### Table: band gap, work function and surface energy for films that contain gallium

This table holds the band gap, work function and surface energy for 12 films that contain gallium. None of it is measured: the numbers were computed with PBEsol, using GPAW.

| crystal | crystal structure | film | band gap (eV) | work function (eV) | surface energy (J/m²) |
|---|---|---|---|---|---|
| GaIn4Te5(100) | C2/m | 18.6 Å | 0.00 | 4.36 | 0.41 |
| Al6Ga(100) | C2/m | 9.4 Å | 0.00 | 4.07 | 1.03 |
| TaGa3(100) | I4/mmm | 5.7 Å | 0.00 | 4.53 | 1.77 |
| ZrGa2(010) | Cmmm | 19.2 Å | 0.00 | 4.00 | 1.38 |
| GaPd2(001) | Pnma | 15.6 Å | 0.00 | 4.61 | 1.70 |
| GaCoAgSb(100) | Pmn2_1 | 4.7 Å | 0.00 | 4.18 | 1.13 |
| AlGa(010) | Cm | 5.9 Å | 0.00 | 4.42 | 0.86 |
| SrZnGaPt(11-20) | R3m | 10.9 Å | 0.00 | 3.63 | 1.00 |
| YGa3Pt(100) | I-4m2 | 6.1 Å | 0.00 | 3.98 | 1.29 |
| ZrGa3(100) | I4/mmm | 7.7 Å | 0.00 | 4.24 | 1.72 |
| NaLiGa8(010) | C2/m | 8.4 Å | 0.00 | 3.92 | 0.67 |
| Ga2SbAs(11-20) | R3m | 6.2 Å | 0.00 | 4.80 | 0.61 |

The surface energy ranges from 0.41 J/m² for GaIn4Te5(100) up to 1.77 J/m² for TaGa3(100). Do not look for a trend between the surface energy and the work function here, because the table does not show one.